The following table gives the minimum direct gaps of 16 crystals that contain gallium. The values are results of mTASK calculations carried out in VASP 6.6.1. The structures used here come from an earlier relaxation carried out with r2SCAN. Mean atomic masses were obtained from the formulae rather than computed.

| crystal | minimum direct gap (eV) | mean atomic mass (u) |
|---|---|---|
| VGa3O7 (R3m) | 4.292 | 34 |
| GaN (wurtzite) | 2.814 | 42 |
| Al2GaAsP2 (I-4m2) | 2.779 | 43 |
| GaInO3 (R32) | 3.446 | 47 |
| GaIn3P4 (Pmm2) | 2.010 | 67 |
| Ga7As6P (R3m) | 1.697 | 69 |
| Ga6SbAs4P (P3m1) | 0.449 | 73 |
| Ga3SbAsP (P3m1) | 0.478 | 73 |
| AlGa2Sb2P (P3m1) | 1.567 | 73 |
| Zn2GaAgSe4 (I-42m) | 2.151 | 78 |
| Al3Ga2Sb5 (I-4m2) | 1.519 | 83 |
| GaSb (P4_2/mnm) | 0.692 | 96 |
| GaSb (wurtzite) | 0.661 | 96 |
| GaSb (zinc blende) | 0.672 | 96 |
| GaSb (R-3m) | 0.570 | 96 |
| GaIn3Sb4 (Pmm2) | 0.260 | 113 |

The mean atomic mass and the minimum direct gap broadly run against each other: crystals whose mean atomic mass is higher mostly have a smaller minimum direct gap. A departure from this is found for GaSb (P4_2/mnm) and Ga6SbAs4P. Although the mean atomic mass of GaSb (P4_2/mnm) is higher (96 u versus 73 u), its minimum direct gap is larger (0.692 eV versus 0.449 eV). A further exception is Al3Ga2Sb5: its mean atomic mass of 83 u is higher than the 73 u of Ga3SbAsP, yet its minimum direct gap of 1.519 eV is larger than the 0.478 eV of Ga3SbAsP.